The following table contains density, longitudinal speed of sound, Debye temperature and Young's modulus for 19 crystals that contain hafnium. The values were calculated with UPET at the PET-OMAD-S level.

| crystal | structure | density (g/cm³) | longitudinal speed of sound (km/s) | elastic Debye temperature (K) | Young's modulus (GPa) |
|---|---|---|---|---|---|
| HfNbB4 | P6/mmm | 9.27 | 7.4 | 716 | 464.52 |
| Hf2Ti5N7 | Immm | 8.29 | 7.4 | 650 | 371.55 |
| HfSiO4 | I4_1/a | 7.79 | 7.2 | 598 | 296.10 |
| HfNb3C4 | Pm-3m | 9.29 | 7.1 | 597 | 383.10 |
| Zr3HfN4 | Pm-3m | 9.04 | 7.0 | 577 | 356.34 |
| HfTi2VSi8 | Pm | 5.38 | 7.0 | 566 | 227.12 |
| Zr2HfN3 | Cmcm | 9.58 | 6.8 | 563 | 359.94 |
| Hf2Nb3N5 | R-3m | 10.83 | 6.7 | 558 | 382.11 |
| HfTi2NbSi8 | Pm | 5.62 | 6.8 | 549 | 227.54 |
| ZrHf2C3 | Immm | 10.80 | 6.3 | 533 | 371.13 |
| Hf6CN3 | Pm | 13.53 | 5.0 | 392 | 275.42 |
| HfSi | Cmcm | 10.27 | 4.9 | 361 | 201.73 |
| Hf2Ni2GeSn | P-4m2 | 10.64 | 4.7 | 336 | 186.71 |
| HfP | rock salt | 9.99 | 4.9 | 328 | 171.07 |
| HfSiC2 | Cm | 7.53 | 5.3 | 320 | 103.53 |
| Hf2Ge | I4/mcm | 12.62 | 4.2 | 298 | 181.52 |
| HfZnCu2 | Heusler | 10.91 | 4.1 | 253 | 99.27 |
| HfIrSb | half-Heusler | 13.25 | 4.2 | 248 | 147.60 |
| SrHf5 | P2/m | 11.34 | 2.9 | 165 | 61.11 |

Among the crystals listed, Hf6CN3 has the highest density, at 13.53 g/cm³, and HfTi2VSi8 the lowest, at 5.38 g/cm³. Crystals with a higher longitudinal speed of sound tend to have a lower density. Against this trend, the density of HfNbB4 (9.27 g/cm³) is higher than that of HfTi2NbSi8 (5.62 g/cm³), even though the longitudinal speed of sound of HfNbB4 (7.4 km/s) is higher than that of HfTi2NbSi8 (6.8 km/s). A close match in the longitudinal speed of sound is found between Hf2Nb3N5 and HfTi2NbSi8 (6.7 km/s and 6.8 km/s). Their densities, 10.83 g/cm³ and 5.62 g/cm³, are clearly apart. The mean density amounts to 6.43 g/cm³ among the 3 crystals that contain titanium and to 10.42 g/cm³ among the rest.